Here I report calculated mean nearest-neighbour distance, Young's modulus, density and band gap for 16 crystals that contain gallium. All values come from r2SCAN calculations carried out in GPAW 26.7.0.

| crystal | structure | mean nearest-neighbour distance (Å) | Young's modulus (GPa) | density (g/cm³) | band gap (eV) |
|---|---|---|---|---|---|
| ZnBeGaCuS4 | I-4 | 2.1962 | 113 | 3.924 | 2.4 |
| GaP | wurtzite | 2.3697 | 138 | 4.068 | 1.7 |
| AlGa2InAsP3 | Pm | 2.4033 | 115 | 4.168 | 1.4 |
| Ga2BP3 | P3m1 | 2.1714 | 165 | 3.819 | 1.1 |
| Ga3SbP2 | I-4m2 | 2.4383 | 116 | 4.716 | 0.9 |
| GaTlTe2 | I4/mcm | 2.8458 | 37 | 6.972 | 0.8 |
| Al3GaSb4 | P-43m | 2.6656 | 83 | 4.525 | 0.8 |
| AlGaSbP | Pmm2 | 2.4708 | 104 | 4.218 | 0.6 |
| AlGaSbAs | Pmm2 | 2.5290 | 96 | 4.705 | 0.5 |
| GaInAs2 | I-42d | 2.5087 | 93 | 5.451 | 0.5 |
| GaAgHg2Se2S2 | Fmm2 | 2.4383 | 42 | 6.505 | 0.3 |
| AlGaAu | half-Heusler | 2.6145 | 87 | 8.861 | 0.0 |
| SrGa2 | P6/mmm | 2.8194 | 86 | 4.859 | 0.0 |
| GaNi | CsCl type | 2.4941 | 139 | 8.928 | 0.0 |
| AlGaCu | half-Heusler | 2.4818 | 133 | 5.653 | 0.0 |
| LiGa2Rh | Heusler | 2.6053 | 113 | 7.602 | 0.0 |

I find the highest Young's modulus for Ga2BP3 and the lowest for GaTlTe2, at 165 GPa and 37 GPa respectively. I observe a tendency for the mean nearest-neighbour distance to decrease as the Young's modulus increases, with some exceptions.

An exception is found for LiGa2Rh and GaAgHg2Se2S2: the Young's modulus of LiGa2Rh is higher (113 GPa against 42 GPa), yet its mean nearest-neighbour distance is larger (2.6053 Å against 2.4383 Å). The mean Young's modulus is 128 GPa for the 5 crystals that contain phosphorus and 93 GPa for those that do not.